For 7 point defects in crystals that contain tellurium, we calculated outward shift of the neighbours, defect formation energy and maximum shift of a host atom with rVV10 in the unnamed code. The results are in the table.

| crystal | crystal structure | defect | mean outward shift of neighbours (Å) | defect formation energy (eV) | max. shift of a host atom (Å) |
|---|---|---|---|---|---|
| W2Mo2Te7Se | Pm | W vacancy (next to 2 Se, 4 Te and 2 W), cell of 23 atoms | 0.04 | 1.6 | 0.618 |
| Hf3TaTeSe7 | P3m1 | Se vacancy (site 5 of 7), cell of 35 atoms | 0.30 | 3.6 | 0.329 |
| GeSnSb4Te8 | R-3m | Sb-on-Te antisite (site 1 of 4), cell of 42 atoms | −0.13 | 0.5 | 0.134 |
| PbSb4Te7 | P-3m1 | Sb-on-Te antisite (site 1 of 4), cell of 36 atoms | −0.11 | 0.6 | 0.115 |
| VSnTe4 | P2/m | Sn vacancy, cell of 23 atoms | −0.27 | 1.0 | 0.610 |
| Ge4SnTe4Se | R3m | Te vacancy (site 2 of 4), cell of 29 atoms | −0.31 | 2.4 | 0.311 |
| Zr3PtTe4S4 | Pm | Zr vacancy (site 2 of 3), cell of 23 atoms | −0.14 | 5.2 | 2.078 |

Of all crystals here, the Zr vacancy in Zr3PtTe4S4 has the highest defect formation energy (5.2 eV) and the Sb-on-Te antisite in GeSnSb4Te8 the lowest defect formation energy (0.5 eV). In most cases, the crystal with the larger maximum shift of a host atom also has the higher defect formation energy. The W vacancy in W2Mo2Te7Se and the Se vacancy in Hf3TaTeSe7 break the trend. With 0.618 Å, the maximum shift of a host atom of the W vacancy in W2Mo2Te7Se is larger than the 0.329 Å of the Se vacancy in Hf3TaTeSe7. The defect formation energy of the W vacancy in W2Mo2Te7Se is lower, though: 1.6 eV against 3.6 eV.